**Computed band gap and effective hole mass for crystals of space group P3m1**

The data set covers 6 crystals of space group P3m1. For each of them it gives the band gap and effective hole mass, calculated with LDA (VWN) using FLEUR. For the crystal structures, a prior relaxation with PBE was used.

| crystal | band gap (eV) | hole mass (mₑ) |
|---|---|---|
| Zn5SnS6 | 0.4 | 0.5 |
| Zn5HgS6 | 0.7 | 0.4 |
| YAlGaN3 | 1.0 | 0.6 |
| Zn2SeS | 1.1 | 0.3 |
| MgZnSe2 | 1.3 | 0.3 |
| YAlInN3 | 1.5 | 0.7 |

Of all entries, YAlInN3 has the largest band gap (1.5 eV) and Zn5SnS6 the smallest (0.4 eV). Knowing the band gap of a crystal here says little about its effective hole mass.